## Films with (110) faces compared by surface energy and mean nearest-neighbour distance

Listed are 16 films with (110) faces together with their surface energy and mean nearest-neighbour distance. The values were calculated in UPET with PET-OMAD-S+D3(BJ).

| crystal | crystal structure | film | surface energy (J/m²) | mean nearest-neighbour distance (Å) |
|---|---|---|---|---|
| CuCl(110) | zinc blende | 7.5 Å | 0.273 | 2.22 |
| NaLiCl2(110) | P4/mmm | 8.1 Å | 0.335 | 2.55 |
| CdTe(110) | zinc blende | 11.5 Å | 0.483 | 2.75 |
| NaBr(110) | rock salt | 12.6 Å | 0.495 | 2.87 |
| Cd2SeS(110) | I-42d | 8.4 Å | 0.597 | 2.49 |
| GaCuSe2(110) | I-42d | 9.9 Å | 0.679 | 2.35 |
| ZnBeTe2(110) | I-42d | 6.2 Å | 0.699 | 2.42 |
| ZnSnAs2(110) | I-42d | 4.1 Å | 0.793 | 2.47 |
| GaAlSb2(110) | I-42d | 13.0 Å | 0.822 | 2.62 |
| AlP(110) | zinc blende | 17.5 Å | 1.313 | 2.34 |
| InN(110) | zinc blende | 5.3 Å | 1.836 | 2.08 |
| GaN(110) | zinc blende | 9.5 Å | 2.307 | 1.90 |
| HfC(110) | zinc blende | 7.1 Å | 2.418 | 2.10 |
| BP(110) | zinc blende | 6.4 Å | 2.679 | 1.90 |
| AlN(110) | zinc blende | 7.8 Å | 2.847 | 1.84 |
| MgO(110) | rock salt | 22.5 Å | 2.875 | 2.07 |

Crystals with a higher surface energy tend, on the whole, to have a smaller mean nearest-neighbour distance. GaAlSb2(110) and CuCl(110) illustrate that the relation is not strict: GaAlSb2(110) has the higher surface energy of the two (0.822 J/m² against 0.273 J/m²), yet the larger mean nearest-neighbour distance (2.62 Å against 2.22 Å).

Of the crystals listed, 3 contain nitrogen. Their surface energy averages 2.330 J/m², while the remaining crystals average 1.112 J/m². Among the crystals listed, MgO(110) has the highest surface energy, at 2.875 J/m², and CuCl(110) the lowest, at 0.273 J/m².